Crystals that contain selenium: band gap, mean nearest-neighbour distance, maximum zone-centre phonon frequency without LO shift and density

Calculations with PBEsol in VASP give the band gap, mean nearest-neighbour distance, maximum zone-centre phonon frequency without LO shift and density of the 8 crystals that contain selenium shown in the table.

```
crystal             band gap (eV)  mean nearest-neighbour distance (Å)  max. phonon at Γ, no LO shift (cm⁻¹)  density (g/cm³)
Al2Se3 (R3)                  1.09                                 2.35                                455.17              4.0
GeSnSe4 (I-4)                1.14                                 2.40                                277.93              4.9
AlCd2AuSe4 (I-42m)           0.15                                 2.49                                336.39              6.1
Pt2Te2SeS (P3m1)             0.00                                 2.57                                263.91             10.0
In2AgAsSe2 (I-4m2)           0.00                                 2.61                                216.17              5.7
ZrHfSe4 (I-4m2)              0.00                                 2.63                                205.22              6.4
Pb5SeS4 (R-3m)               0.18                                 2.96                                230.63              7.9
Sn3Te2Se (P-3m1)             0.00                                 3.07                                141.91              6.5
```

The band gap and the maximum zone-centre phonon frequency without LO shift tend to rise together: where the band gap is larger, the maximum zone-centre phonon frequency without LO shift is usually higher too. An exception: GeSnSe4 has a larger band gap than Al2Se3 (1.14 eV and 1.09 eV), but the maximum zone-centre phonon frequency without LO shift of GeSnSe4, 277.93 cm⁻¹, is lower than that of Al2Se3, 455.17 cm⁻¹.